The density and mean nearest-neighbour distance of crystals that contain silicon

The table below lists the density and mean nearest-neighbour distance of 12 crystals that contain silicon. All values were calculated with PBE using VASP 6.6.1.

| crystal | density (g/cm³) | mean nearest-neighbour distance (Å) |
|---|---|---|
| MoSiC (I4mm) | 6.261 | 2.235 |
| Si4Ge6SnPb (C222) | 4.883 | 2.490 |
| La3Si2 (P4/mbm) | 5.625 | 2.908 |
| HfSiGe2N4O2 (P1) | 4.832 | 1.768 |
| Si2Ge2SnC (P3m1) | 4.595 | 2.230 |
| Li4SiCO6 (C2) | 2.133 | 1.623 |
| Ni3PtSi4 (P2_1) | 7.686 | 2.322 |
| Zn2Si2Te3S3 (C2/m) | 4.848 | 2.442 |
| VW4Si9Ge (I4mm) | 8.987 | 2.589 |
| PdPtSiGe (Pmc2_1) | 10.452 | 2.481 |
| Si2GeN4 (Pm) | 3.886 | 1.763 |
| Nb3Si (I-4) | 7.451 | 2.604 |

A tendency is seen for the mean nearest-neighbour distance to increase with the density: crystals with a higher density mostly show a larger mean nearest-neighbour distance. The tendency does not hold for PdPtSiGe and La3Si2. Here PdPtSiGe has the higher density (10.452 g/cm³, against 5.625 g/cm³ for La3Si2), but its mean nearest-neighbour distance, 2.481 Å, is smaller than the 2.908 Å found for La3Si2. Another deviation is observed for Ni3PtSi4 and Si4Ge6SnPb. Of the two, the higher density belongs to Ni3PtSi4, at 7.686 g/cm³ against 4.883 g/cm³, whereas the mean nearest-neighbour distance of Ni3PtSi4 is smaller, at 2.322 Å against 2.490 Å.